Listed below are 10 films that contain nickel together with their maximum atomic spin moment and work function, as calculated in SIESTA at the LDA level. We take the structures as relaxed with PBE, a separate method from the one behind the tabulated values.

```
crystal,crystal structure,film,max. spin moment of an atom (μB),work function (eV)
Ni2AgAu(010),C2/m,4.2 Å,0.7,4.857
Ni2Cu(11-20),CdI2 type,6.3 Å,0.7,4.488
MnNi2Sn(110),Heusler,4.3 Å,3.9,4.473
MgNiO2(11-20),R-3m,4.5 Å,1.2,4.180
MnNiAs(110),half-Heusler,4.0 Å,4.0,4.389
Fe3Ni2(0001),R-3m,8.2 Å,3.1,3.649
Fe2CoNi(110),P4/mmm,4.1 Å,2.9,4.855
Ni2Pd(101),I4/mmm,5.2 Å,0.8,4.789
MnNiO2(110),P4/mmm,8.7 Å,4.3,3.972
Ni3Pt(001),C2/c,7.3 Å,0.8,5.244
```

With work functions of 4.857 eV and 4.855 eV, Ni2AgAu(010) and Fe2CoNi(110) are close in this respect, yet the maximum atomic spin moment is 0.7 μB for the one and 2.9 μB for the other. As a general trend, a crystal with a larger work function tends to have a smaller maximum atomic spin moment. The trend does not hold for MnNi2Sn(110) and MgNiO2(11-20). Although the work function of MnNi2Sn(110) is larger (4.473 eV against 4.180 eV), its maximum atomic spin moment of 3.9 μB is larger than the 1.2 μB of MgNiO2(11-20). The mean maximum atomic spin moment is 4.1 μB among the 3 crystals that contain manganese and 1.5 μB among those that do not.